Computed maximum shift of a host atom, defect formation energy and density of states near the Fermi level across point defects in crystals that contain nitrogen

This table gives the maximum shift of a host atom, defect formation energy and density of states near the Fermi level of 8 point defects in crystals that contain nitrogen as calculated with PBE in VASP 6.6.1.

\begin{tabular}{lrrrrr}
\hline
crystal & crystal structure & defect & max. shift of a host atom (Å) & defect formation energy (eV) & DOS within 0.4 eV of the Fermi level (states/eV per atom) \\
\hline
NbVN2 & Pmma & Nb-on-V antisite, cell of 32 atoms & 0.044 & -0.2 & 0.34 \\
ZrTiN2 & R-3m & Ti-on-Zr antisite, cell of 28 atoms & 0.051 & 0.1 & 0.43 \\
Zr2AlN & P6\_3/mmc & N vacancy, cell of 31 atoms & 0.060 & 4.4 & 0.51 \\
TiN & I4/mmm & Ti vacancy, +3.6\% biaxial strain in the (001) plane, cell of 31 atoms & 0.083 & 3.5 & 0.45 \\
TiMoN2 & P-3m1 & H interstitial, +0.5\% biaxial strain in the (0001) plane, cell of 37 atoms & 0.085 & 1.4 & 0.34 \\
HfTiN2 & P-6m2 & N vacancy, cell of 35 atoms & 0.129 & 2.9 & 0.33 \\
AlWCN & P3m1 & N vacancy, cell of 35 atoms & 0.185 & 3.2 & 0.35 \\
Ga2PN & P3m1 & O interstitial, −4.5\% biaxial strain in the (0001) plane, cell of 37 atoms & 0.567 & -1.3 & 0.08 \\
\hline
\end{tabular}

The density of states near the Fermi level spans from 0.08 states/eV per atom for the O interstitial in Ga2PN to 0.51 states/eV per atom for the N vacancy in Zr2AlN. In most pairs of crystals, the one with the higher density of states near the Fermi level also has the higher defect formation energy. The Ti-on-Zr antisite in ZrTiN2 and the N vacancy in HfTiN2 go against this tendency: the Ti-on-Zr antisite in ZrTiN2 has the higher density of states near the Fermi level (0.43 states/eV per atom against 0.33 states/eV per atom), yet its defect formation energy is lower, 0.1 eV against 2.9 eV.

The defects are neutral, and their energies are for atoms exchanged with the pure elements.